Defect formation energy and density of states near the Fermi level of point defects in crystals that contain indium, calculated values

For 9 point defects in crystals that contain indium, the defect formation energy and density of states near the Fermi level listed here were obtained from calculations with PBEsol, carried out in VASP 6.6.1.

```
crystal	crystal structure	defect	defect formation energy (eV)	DOS within 0.4 eV of the Fermi level (states/eV per atom)
MgIn2	I4/mmm	Mg vacancy, cell of 26 atoms	0.5	0.4
LaInPt4	I-4m2	In vacancy, +1% biaxial strain in the (001) plane, cell of 23 atoms	1.0	0.4
InTe	rock salt	N interstitial, cell of 33 atoms	1.9	0.4
GaIn3Te4	Pmmm	Te vacancy (site 3 of 3), cell of 31 atoms	1.5	0.4
Mg10InAs	Amm2	Mg vacancy (site 3 of 7), cell of 35 atoms	0.5	0.4
InAg6Sn	P4/mmm	In-on-Sn antisite, cell of 32 atoms	-0.2	0.3
Ga3InC3	P-6m2	Ga vacancy (4-fold site), cell of 27 atoms	1.4	0.2
InB2AsP2	I-4m2	B-on-P antisite, cell of 30 atoms	0.7	0.1
InBiH6	P4/mmm	Bi vacancy, cell of 31 atoms	1.3	0.1
```

No clear relation between the density of states near the Fermi level and the defect formation energy can be discerned in this table. The highest defect formation energy in the table belongs to the N interstitial in InTe (1.9 eV). The lowest is that of the In-on-Sn antisite in InAg6Sn (-0.2 eV). The energies given here are for neutral defects and assume exchange of atoms with the pure elements.